### Crystals that contain ruthenium: maximum atomic spin moment and degree of spin polarisation near the Fermi level

The values below are calculated, not measured. They give the maximum atomic spin moment and degree of spin polarisation near the Fermi level of 7 crystals that contain ruthenium, from optB86b-vdW runs in VASP. The structures used here come from an earlier relaxation with PBEsol. Unlike the other columns, the mean atomic mass follows directly from the formula.

| crystal | structure | mean atomic mass (u) | max. spin moment of an atom (μB) | degree of spin polarisation (%) |
|---|---|---|---|---|
| Ru4SiGe | P-6m2 | 84.17 | 0.394 | 18.4 |
| Co2NiRu3 | P-3m1 | 79.96 | 0.890 | 3.7 |
| Sr2HfRuO6 | I4/m | 55.08 | 1.380 | 92.8 |
| Sr2RuSnO6 | I4/m | 49.10 | 1.375 | 99.6 |
| Sr2NbRuO6 | I4/m | 46.52 | 0.745 | 72.6 |
| Sr2ZrRuO6 | I4/m | 46.35 | 1.385 | 92.1 |
| SrCaRu2O6 | I-42m | 42.58 | 1.103 | 20.6 |

As a rule, the degree of spin polarisation near the Fermi level is higher where the maximum atomic spin moment is larger. The rule does not always hold. Sr2RuSnO6 and Sr2ZrRuO6 are a counterexample. With 1.385 μB against 1.375 μB, Sr2ZrRuO6 has the larger maximum atomic spin moment. But its degree of spin polarisation near the Fermi level is lower: 92.1 %, against 99.6 % for Sr2RuSnO6.

These calculations do not show whether all of these crystals can be made. Some of them exist only on paper.